The densities of states near the Fermi level shown for these 10 crystals that contain oxygen are calculated values, obtained with PBEsol in GPAW. The mean atomic mass is not a calculated result. It follows directly from the chemical formula.

| crystal | DOS within 0.2 eV of the Fermi level (states/eV per atom) | mean atomic mass (u) |
|---|---|---|
| CrPtO2 (R-3m) | 0.174 | 70 |
| Mg2Cu2CO (R3m) | 0.212 | 34 |
| MgSnO2 (P4/mmm) | 0.088 | 44 |
| SbO2F (P4/mmm) | 0.127 | 43 |
| V2O3 (R-3c) | 0.881 | 30 |
| Cu4SeSO2 (P2) | 0.428 | 50 |
| MnCdO2 (P3m1) | 0.136 | 50 |
| SnPbSeO2 (I4mm) | 0.409 | 87 |
| BaAl2RuO6 (R32) | 0.359 | 39 |
| Ta3MoO6 (R3) | 0.537 | 73 |

The highest density of states near the Fermi level in the table belongs to V2O3, at 0.881 states/eV per atom, and the lowest density of states near the Fermi level to MgSnO2, at 0.088 states/eV per atom. In this table, density of states near the Fermi level and mean atomic mass show no clear relation. Some of the crystals in this list exist only on paper, and calculations of this kind do not reveal which of them can be made.